# Crystals of three elements and their calculated minimum direct gap and effective electron mass

The table gives the minimum direct gap and effective electron mass calculated for 13 crystals of three elements. The calculations were performed with SIESTA at the vdW-DF-C09 level. All calculations were performed on geometries previously relaxed with r2SCAN.

```
crystal	minimum direct gap (eV)	electron mass (mₑ)
K3SiF7 (P4/mbm)	6.3	0.54
MgZnSe2 (P3m1)	1.8	0.14
Mg3Hf2O7 (Cmc2_1)	4.5	0.41
K2SnBr6 (P2_1/c)	1.7	0.63
HfSn3O8 (Pmmm)	1.4	0.24
Zr3HfO8 (Pmmm)	3.5	0.77
MgHg3S4 (Pm)	0.4	0.06
MgZn7O8 (Cm)	1.2	0.18
Cd3Se2S (Cm)	0.7	0.08
GeSn3O8 (Immm)	0.7	0.17
ZrHf3O8 (P-4m2)	4.3	0.97
MgCd3S4 (Pm)	1.6	0.16
LaLuO3 (P3m1)	4.3	1.12
```

- Among the crystals considered, LaLuO3 has the largest effective electron mass, at 1.12 mₑ, while the smallest effective electron mass, 0.06 mₑ, is obtained for MgHg3S4.
- In most cases, the minimum direct gap is larger where the effective electron mass is larger.
- This tendency does not hold for HfSn3O8 and MgZnSe2. Although HfSn3O8 has the larger effective electron mass of the two (0.24 mₑ against 0.14 mₑ), its minimum direct gap, 1.4 eV, is smaller than that of MgZnSe2, 1.8 eV.
- The trend is not followed by Zr3HfO8 and Mg3Hf2O7 either. With 0.77 mₑ, Zr3HfO8 has the larger effective electron mass of the two (compared with 0.41 mₑ for Mg3Hf2O7), but its minimum direct gap of 3.5 eV is smaller than that of Mg3Hf2O7, 4.5 eV.
- When the crystals are grouped, the 3 that contain sulfur show a mean effective electron mass of 0.10 mₑ, while the remainder show 0.52 mₑ.